## Tabulated minimum direct gap, shear modulus, density and bulk modulus of crystals that contain hafnium

Listed below are 8 crystals that contain hafnium together with their minimum direct gap, shear modulus, density and bulk modulus. These values were obtained from PBE calculations in VASP 6.6.1.

```
crystal	minimum direct gap (eV)	shear modulus (GPa)	density (g/cm³)	bulk modulus (GPa)
HfO2 (Pca2_1)	4.579	109	10.4	204.3
HfGeO4 (I4_1/a)	4.105	89	8.3	204.4
SrCaHf2O6 (Cmmm)	3.790	98	7.1	154.8
HfSO (P2_13)	3.560	59	8.1	141.1
HfSi2SnO8 (Cmmm)	2.567	126	6.5	230.5
HfPbO3 (cubic perovskite)	2.477	87	10.1	166.5
HfTiGe2O6 (P4/mmm)	1.684	78	6.1	173.8
HfSi2GeO8 (Pmmm)	1.615	130	6.2	225.7
```

As a rule, though not without exceptions, the crystals with the higher shear modulus are also those with the higher bulk modulus. One exception is SrCaHf2O6, compared with HfTiGe2O6. Although the shear modulus of SrCaHf2O6 is higher (98 GPa against 78 GPa), its bulk modulus (154.8 GPa) is lower than that of HfTiGe2O6 (173.8 GPa). The bulk modulus ranges from 141.1 GPa for HfSO to 230.5 GPa for HfSi2SnO8.

PBE usually gives volumes slightly larger than measured, and therefore densities slightly too low. Not every crystal considered here is necessarily one that can be made. Calculations of this kind do not decide that, and some of the crystals exist only on paper.